Computed energy above the bulk and work function for a set of sheets that contain selenium

The energy above the bulk and work function in this table belong to 19 sheets that contain selenium and result from calculations with rev-vdW-DF2 in Quantum ESPRESSO.

| crystal | form | energy above the bulk (J/m²) | work function (eV) |
|---|---|---|---|
| Hf3Te2Se2S2 | 2 layers | 0.3 | 5.106 |
| Bi3Se4 | 2 layers | 0.3 | 4.835 |
| Ga2TeSe2 | 3 layers | 0.3 | 5.458 |
| GeSe2 | 4 layers | 0.3 | 5.838 |
| TaSnSe4 | single layer | 0.3 | 5.569 |
| ZrHfTe2Se2 | 2 layers | 0.3 | 5.128 |
| AlCuSe2 | 2 layers | 0.3 | 4.669 |
| Ta2PdSe6 | 2 layers | 0.4 | 5.279 |
| Ti2MoSn2Se10 | single layer | 0.4 | 5.645 |
| ZrMoTe2Se2 | single layer | 0.4 | 4.976 |
| HfNbTe2Se2 | 2 layers | 0.4 | 4.925 |
| ReMoSe4 | 2 layers | 0.4 | 4.527 |
| HfWSe4 | 2 layers | 0.4 | 5.762 |
| TiSeS | 2 layers | 0.4 | 5.682 |
| TiSe2 | 3 layers | 0.4 | 5.565 |
| Zr2TiWSe8 | single layer | 0.4 | 5.235 |
| PtSe2 | 4 layers | 0.4 | 5.011 |
| CoMoSe2S2 | 2 layers | 0.5 | 5.048 |
| PtTeSe | 3 layers | 0.6 | 5.267 |

Of all entries, GeSe2 shows the largest work function (5.838 eV) and ReMoSe4 the smallest (4.527 eV). The energy above the bulk goes up and down with no clear dependence on the work function. The mean work function is 5.532 eV for the 4 crystals that contain titanium and 5.160 eV for the rest. A similar work function does not guarantee a similar energy above the bulk: Zr2TiWSe8 and PtTeSe have 5.235 eV and 5.267 eV, but 0.4 J/m² and 0.6 J/m².